# Elastic constant C13, formation energy, shear modulus and elastic constant C33, crystals of three elements

Table lists 9 crystals of three elements with elastic constant C13, formation energy, shear modulus and elastic constant C33, calculated with PET-OMat-S in UPET.

| crystal | structure | C13 (GPa) | formation energy (eV/atom) | shear modulus (GPa) | C33 (GPa) |
|---|---|---|---|---|---|
| Hf2PN | R-3m | 122.2 | -1.398 | 110 | 339 |
| Nb3Co12W | P4/mmm | 161.6 | -0.131 | 116 | 313 |
| MgTa11Si8 | P4/m | 128.2 | -0.514 | 106 | 298 |
| FeCo2Pd | P4/mmm | 134.3 | 0.022 | 77 | 212 |
| Ag2PtIr | P4/mmm | 128.6 | 0.306 | 41 | 191 |
| TiGa2Ag | P4/mmm | 73.6 | -0.281 | 49 | 169 |
| Al3Ni2Ag | P4/mmm | 111.2 | -0.453 | 52 | 154 |
| NaAgSe | P4/nmm | 24.5 | -0.623 | 17 | 60 |
| Cd5Te2S3 | I-4m2 | 38.1 | -0.546 | 15 | 54 |

In most rows a higher formation energy goes with a higher elastic constant C13. Counterexample: formation energy of Ag2PtIr is higher than that of Nb3Co12W (0.306 eV/atom, -0.131 eV/atom), yet the elastic constant C13 of Ag2PtIr is lower (128.6 GPa, 161.6 GPa). Ag2PtIr has the highest formation energy in the table, 0.306 eV/atom. Hf2PN has the lowest, -1.398 eV/atom.